**Calculated substitution energy and gap between filled and empty levels of antimony-doped crystals that contain phosphorus**

The 10 antimony-doped crystals that contain phosphorus in the table below were treated with r2SCAN in VASP, and their calculated substitution energy and gap between filled and empty levels are listed.

| crystal | crystal structure | defect | substitution energy (eV) | gap between filled and empty levels (eV) |
|---|---|---|---|---|
| ZnSiP2 | I-42d | Sb-doped, cell of 32 atoms | 2.4 | 0.00 |
| CdSiP2 | I-42d | Sb-doped, cell of 32 atoms | 2.3 | 0.00 |
| Cu2AgPS4 | Pmn2_1 | Sb-doped, cell of 32 atoms | 2.1 | 0.03 |
| In3AgP2Te2 | P-4m2 | Sb-doped, cell of 32 atoms | 2.1 | 0.02 |
| BeCdSn2P4 | I-4 | Sb-doped, cell of 32 atoms | 1.6 | 0.00 |
| GaP | zinc blende | Sb-doped, cell of 54 atoms | 1.2 | 1.73 |
| AlGa3P4 | P-4m2 | Sb-doped, cell of 32 atoms | 1.1 | 1.56 |
| Al5In2As4P3 | R3m | Sb-doped, cell of 42 atoms | 0.8 | 1.56 |
| InP | wurtzite | Sb-doped, cell of 36 atoms | 0.6 | 0.93 |
| Cu3PSe4 | I-42m | Sb-doped, cell of 40 atoms | -0.1 | 0.06 |

Crystals with a higher substitution energy generally have a smaller gap between filled and empty levels. The comparison of Sb-doped GaP with Sb-doped Cu3PSe4 runs counter to this trend. Although Sb-doped GaP has the higher substitution energy of the two (1.2 eV against -0.1 eV), its gap between filled and empty levels is larger (1.73 eV against 0.06 eV).

All defects are treated in the neutral charge state, with the elemental phases as the reservoirs for added or removed atoms.